For 6 crystals that contain indium, we calculated Fermi velocity, volume per atom and density of states near the Fermi level with r2SCAN as implemented in the unnamed plane-wave code, and the results are collected below.

| crystal | mean Fermi velocity (×10⁵ m/s) | volume per atom (Å³) | DOS within 0.2 eV of the Fermi level (states/eV per atom) |
|---|---|---|---|
| InNi (CsCl type) | 7.623 | 15.10 | 0.4 |
| YInCu2 (Heusler) | 7.215 | 17.94 | 0.3 |
| InNiCuPd (Pmmm) | 5.101 | 14.11 | 0.3 |
| In2Ir (antifluorite) | 8.615 | 21.36 | 0.5 |
| In2Cu (P4/mmm) | 11.971 | 21.10 | 0.3 |
| AlInAsN (Pmm2) | 6.645 | 18.24 | 0.2 |

At one end of the volume per atom range we find In2Ir with 21.36 Å³, and at the other end InNiCuPd with 14.11 Å³. The Fermi velocity and the volume per atom move in the same direction for most of these crystals, with a higher Fermi velocity generally meaning a larger volume per atom. The tendency does not hold for InNi and AlInAsN. The Fermi velocity is 7.623 ×10⁵ m/s for InNi and 6.645 ×10⁵ m/s for AlInAsN, while the volume per atom is 15.10 Å³ and 18.24 Å³ respectively, so the volume per atom of InNi is smaller.